## Table of density and formation energy for a set of crystals that contain lithium

Calculations with PW91 in GPAW 26.7.0 have now been completed for 12 crystals that contain lithium, and the table presents the resulting density and formation energy.

```
crystal,density (g/cm³),formation energy (eV/atom)
Li2Be2TeC (P4mm),3.58,-0.1049
Li3Ag (I4/mmm),3.17,-0.1759
Li3Ga (Fm-3m),2.31,-0.2222
LiNiBrO6 (P312),4.13,-0.3176
Li3Pd (I4/mmm),3.55,-0.3179
Li2AgSn (F-43m),5.57,-0.3864
Li2AgP (P6_3/mmc),4.00,-0.5233
LiPSe2 (Cc),3.72,-0.5374
Li2AuSn (F-43m),7.80,-0.5528
LiAsSe2 (Cc),4.44,-0.5751
LiNbO3 (R-3),4.31,-2.6370
Ba2LiAgF6 (Fm-3m),5.39,-2.9581
```

The values of formation energy are bounded by those of Li2Be2TeC and Ba2LiAgF6, at −0.1049 eV/atom and −2.9581 eV/atom respectively. In general, the higher the formation energy, the lower the density, with some exceptions. The comparison of Li2AgSn with LiNbO3 runs against this tendency. Although the formation energy of Li2AgSn is higher, at −0.3864 eV/atom compared with −2.6370 eV/atom, its density of 5.57 g/cm³ is higher than the 4.31 g/cm³ of LiNbO3. The tendency is not followed by Li2Be2TeC and Li3Ga either. For Li2Be2TeC the formation energy is −0.1049 eV/atom and for Li3Ga it is −0.2222 eV/atom, so that Li2Be2TeC has the higher formation energy. Its density, however, is higher: 3.58 g/cm³ for Li2Be2TeC against 2.31 g/cm³ for Li3Ga. The densities here should be read with the fact in mind that PW91 usually gives slightly larger volumes than measured, and therefore slightly low densities.